# Crystals that contain magnesium: effective electron mass and band gap

The table holds 13 crystals that contain magnesium. It lists their effective electron mass and band gap. VASP 6.6.1 was used to compute these with mBJ. The crystal structures were relaxed beforehand with PBEsol. Unlike the other values, the mean atomic mass is not computed. It comes from the formula alone.

```
crystal      structure  electron mass (mₑ)  mean atomic mass (u)  band gap (eV)
SrMgFeH6         F-43m               1.440                    19          2.899
Mg3ZnGe2O8       P-3m1               0.464                    29          4.864
MgZnGeO4          Imma               0.374                    32          4.018
Mg3Zn5O8            Cm               0.387                    33          3.330
Mg2HfSiO6           R3               0.866                    35          6.935
Mg2ZrSnO6        Fm-3m               0.410                    35          3.228
MgHgAs2O7           C2               0.434                    44          3.344
Mg6Cd2Se3S5       P3m1               0.382                    48          2.654
MgZn4SeS4          R3m               0.269                    49          3.156
MgIn2S4         spinel               0.465                    55          3.014
Mg2ZnCdSe4        R-3m               0.279                    68          1.599
Mg2Zn3CdSe6       P3m1               0.228                    69          2.508
MgCdHgS3          P3m1               0.237                    72          1.864
```

Of all crystals here, SrMgFeH6 has the largest effective electron mass. Its value is 1.440 mₑ. The smallest effective electron mass is that of Mg2Zn3CdSe6, at 0.228 mₑ. The effective electron mass mostly falls as the mean atomic mass grows. A few crystals may break this pattern. An exception: MgIn2S4 has a mean atomic mass of 55 u, above the 32 u of MgZnGeO4. Its effective electron mass, 0.465 mₑ, is larger than the 0.374 mₑ of MgZnGeO4.